Calculated longitudinal speed of sound and mean nearest-neighbour distance of elemental crystals

The table below lists the longitudinal speed of sound and mean nearest-neighbour distance of 11 elemental crystals, which I calculated with optB86b-vdW in VASP 6.6.1.

\begin{tabular}{lrr}
\hline
crystal & longitudinal speed of sound (km/s) & mean nearest-neighbour distance (Å) \\
\hline
W (bcc) & 5.210 & 2.739 \\
Si (diamond) & 8.695 & 2.362 \\
Fe (bcc) & 6.370 & 2.428 \\
Pt (fcc) & 4.080 & 2.792 \\
Sn (diamond) & 3.478 & 2.856 \\
Ni (fcc) & 6.106 & 2.466 \\
Ru (hcp) & 7.012 & 2.640 \\
C (diamond) & 17.901 & 1.546 \\
Ge (diamond) & 4.806 & 2.496 \\
Ge (I4/mmm) & 4.471 & 2.487 \\
Co (fcc) & 6.344 & 2.465 \\
\hline
\end{tabular}

In general, the mean nearest-neighbour distance is smaller where the longitudinal speed of sound is higher, though not in every case. The tendency does not hold for Ru and Ni. The longitudinal speed of sound of Ru is higher (7.012 km/s, against 6.106 km/s for Ni). Its mean nearest-neighbour distance is larger (2.640 Å, against 2.466 Å). C has the highest longitudinal speed of sound in the table, at 17.901 km/s, while the lowest longitudinal speed of sound, 3.478 km/s, belongs to Sn.